Transverse speed of sound, volume per atom and estimated Vickers hardness of crystals that contain aluminium

We ran PET-MAD-S 1.6 calculations in UPET 0.3.1 for 8 crystals that contain aluminium and report their transverse speed of sound, volume per atom and estimated Vickers hardness in the following table.

| crystal | structure | transverse speed of sound (km/s) | volume per atom (Å³) | estimated Vickers hardness (GPa) |
|---|---|---|---|---|
| Al3GaSb4 | P-43m | 2.42 | 29.417 | 3.99 |
| Al3GaSb2As2 | Pmm2 | 2.77 | 26.023 | 5.03 |
| Al3InSb2P2 | Cm | 2.83 | 25.967 | 4.84 |
| Al3InSb2P2 | Pmm2 | 2.80 | 25.921 | 4.74 |
| Al2Ga3Sb2As3 | Imm2 | 2.72 | 25.177 | 5.40 |
| Al2GaIn3N6 | Cm | 3.80 | 12.918 | 12.90 |
| Al3GaPN3 | P1 | 4.90 | 12.636 | 13.30 |
| Al2GaN3 | P3m1 | 5.31 | 10.738 | 18.19 |

Of all entries, Al2GaN3 has the highest transverse speed of sound (5.31 km/s), while Al3GaSb4 has the lowest (2.42 km/s). In most cases, the crystal with the larger volume per atom has the lower transverse speed of sound.

Against the tendency, the transverse speed of sound of Al3InSb2P2 (Cm) is higher than that of Al2Ga3Sb2As3 (2.83 km/s against 2.72 km/s), even though Al3InSb2P2 (Cm) has the larger volume per atom (25.967 Å³ against 25.177 Å³). For the 5 entries that contain antimony, the transverse speed of sound averages 2.71 km/s. The remaining entries average 4.67 km/s.